## Crystals of space group Cm: net spin moment per atom, volume per atom and band gap

Calculations with PBE in the unnamed code gave the net spin moment per atom, volume per atom and band gap of 10 crystals of space group Cm, which are collected in this table.

| crystal | net moment per atom (μB) | volume per atom (Å³) | band gap (eV) |
|---|---|---|---|
| NaMn2HO5 | 0.67 | 11.582 | 0.00 |
| MgCuO2 | 0.24 | 12.024 | 0.00 |
| MnCrCd2Pt2 | 0.00 | 20.296 | 0.00 |
| Zn4CdCuO6 | 0.08 | 12.941 | 0.00 |
| VCrCd2Pt2 | 0.00 | 20.038 | 0.00 |
| Zn5CuO6 | 0.08 | 12.259 | 0.00 |
| Mn2PBr | 0.00 | 19.882 | 0.00 |
| Li2TiCoO4 | 0.38 | 9.028 | 0.19 |
| Al3In2CuO8 | 0.01 | 11.410 | 0.00 |
| Mn2PF | 0.00 | 16.215 | 0.00 |

The volume per atom ranged from 9.028 Å³ for Li2TiCoO4 to 20.296 Å³ for MnCrCd2Pt2. In most cases, a larger net spin moment per atom went with a smaller volume per atom. One counterexample was MgCuO2, whose net spin moment per atom of 0.24 μB was larger than that of Al3In2CuO8, at 0.01 μB. Its volume per atom, 12.024 Å³, was nevertheless larger than the 11.410 Å³ found for Al3In2CuO8. A mean volume per atom of 11.541 Å³ was found for the 6 crystals that contain oxygen, compared with 19.108 Å³ for the remaining ones. Whether every crystal listed can actually be made was not shown by these calculations. Some exist only on paper.